A table of crystals that contain phosphorus: volume per atom and transverse speed of sound

Using GFN1-xTB in tblite 0.8.0, we calculated the volume per atom and transverse speed of sound of 7 crystals that contain phosphorus, and the results are collected in the table below.

```
crystal            volume per atom (Å³)  transverse speed of sound (km/s)
In4As3P (R3m)                    27.677                             1.711
In2AsP (Pm)                      27.249                             1.916
InP (rock salt)                  20.073                             2.894
Al4GaInAs2P4 (C2)                22.449                             2.894
GaAlP2 (Pmn2_1)                  21.922                             3.478
GaB3P4 (P-43m)                   14.621                             4.957
B6AsP5 (Cm)                      12.149                             6.315
```

The transverse speed of sound and the volume per atom pull in opposite directions for most of these crystals, a higher transverse speed of sound generally coming with a smaller volume per atom. The trend is not without exceptions. The transverse speed of sound of GaAlP2 is higher than that of InP, 3.478 km/s compared with 2.894 km/s, but the volume per atom of GaAlP2 is larger: 21.922 Å³ against 20.073 Å³. Averaged over the 4 crystals that contain indium, the transverse speed of sound is 2.354 km/s. For the others, it is 4.917 km/s. Of all the crystals here, B6AsP5 has the highest transverse speed of sound, at 6.315 km/s, and In4As3P the lowest transverse speed of sound, at 1.711 km/s.